This table covers 6 point defects in crystals that contain germanium. Listed are maximum gap near the Fermi level and maximum atomic spin moment, calculated at the RPBE level with VASP. All structures had been relaxed with PBEsol before these calculations.

```
crystal	crystal structure	defect	max. gap near the Fermi level (eV)	max. spin moment of an atom (μB)
Si2GeN4	P2_1/m	V-doped, cell of 28 atoms	1.496	0.908
TiGeO4	Cmmm	Ge vacancy, cell of 23 atoms	1.572	0.830
Ge3N4	I-43d	Ge vacancy, cell of 27 atoms	0.972	0.485
GeSnO4	Cmmm	Ge vacancy, cell of 23 atoms	1.590	0.477
GeO2	P4_12_12	F-doped, cell of 24 atoms	1.945	0.341
GePbB2O6	R-3	Zn-doped, cell of 40 atoms	3.390	0.135
```

In most pairs of crystals, the one with the larger maximum gap near the Fermi level has the smaller maximum atomic spin moment. The tendency does not hold for V-doped Si2GeN4 and the Ge vacancy in Ge3N4. With maximum gap near the Fermi level values of 1.496 eV and 0.972 eV, the maximum atomic spin moment of V-doped Si2GeN4 is larger: 0.908 μB against 0.485 μB.